**Density of states near the Fermi level and substitution energy of point defects in crystals that contain copper**

We start from a table of 8 point defects in crystals that contain copper. The columns give the density of states near the Fermi level and substitution energy, which were obtained from PBEsol calculations run in VASP.

```
crystal      crystal structure                      defect  DOS within 0.4 eV of the Fermi level (states/eV per atom)  substitution energy (eV)
CoNiCu4                   R-3m  Pt-doped, cell of 24 atoms                                                      1.043                    -0.351
NiCuS2                    P3m1  Zn-doped, cell of 36 atoms                                                      0.487                    -0.253
KCu4S3                  P4/mmm   P-doped, cell of 32 atoms                                                      0.399                    -0.008
Cu4Te3Se                 P-6m2  As-doped, cell of 32 atoms                                                      0.471                     0.078
Ti2CuAg                   P4mm  Zr-doped, cell of 32 atoms                                                      0.611                     0.159
Al5NiCu2Ag2                 Cm  Zn-doped, cell of 30 atoms                                                      0.259                     0.281
ZnCu7                     P2/m  Fe-doped, cell of 32 atoms                                                      0.363                     0.675
ScCuSi                   P-62m  Ta-doped, cell of 27 atoms                                                      0.304                     1.226
```

As a rule, a higher density of states near the Fermi level tends to come with a lower substitution energy in this table, though not in every case. A departure from this is found for Zr-doped Ti2CuAg and P-doped KCu4S3. Although the density of states near the Fermi level of Zr-doped Ti2CuAg is higher (0.611 states/eV per atom versus 0.399 states/eV per atom), its substitution energy is higher (0.159 eV versus -0.008 eV).

Each defect is neutral, and any atom added or removed is exchanged with its pure element.